The table below lists the lattice parameter a, elastic constant C33 and elastic constant C11 of 15 crystals of space group P3m1, all calculated with PBEsol+D3(BJ) in SIESTA.

| crystal | a (Å) | C33 (GPa) | C11 (GPa) |
|---|---|---|---|
| Zn2PBr | 3.9564 | 65.0 | 103.41 |
| Cd2HgTe3 | 4.5195 | 73.6 | 72.54 |
| Cd2HgSe3 | 4.2704 | 83.9 | 87.68 |
| MgZnSe2 | 4.0838 | 93.9 | 77.79 |
| AlInAs2 | 4.1300 | 135.2 | 112.80 |
| AlIn5P6 | 4.0841 | 142.7 | 118.97 |
| AlGa2As3 | 3.9928 | 147.3 | 138.62 |
| Ga3As2P | 3.9409 | 154.9 | 146.82 |
| AlInP2 | 3.9840 | 158.0 | 130.60 |
| Ga2AsP | 3.8968 | 175.1 | 147.94 |
| MgSnN2 | 3.4248 | 196.9 | 208.63 |
| Al3P2N | 3.5886 | 237.3 | 168.54 |
| Al2PN | 3.4403 | 249.9 | 186.03 |
| MgGeN2 | 3.2113 | 282.2 | 245.67 |
| InAlN2 | 3.2967 | 332.4 | 262.11 |

Crystals with a higher elastic constant C11 mostly have a higher elastic constant C33 as well. A case that runs against it is Zn2PBr, whose elastic constant C11 of 103.41 GPa exceeds the 77.79 GPa of MgZnSe2, while its elastic constant C33 of 65.0 GPa is lower than the value for MgZnSe2, 93.9 GPa. Averaged over the 5 crystals that contain nitrogen, the elastic constant C33 is 259.7 GPa, against 123.0 GPa for the remaining crystals.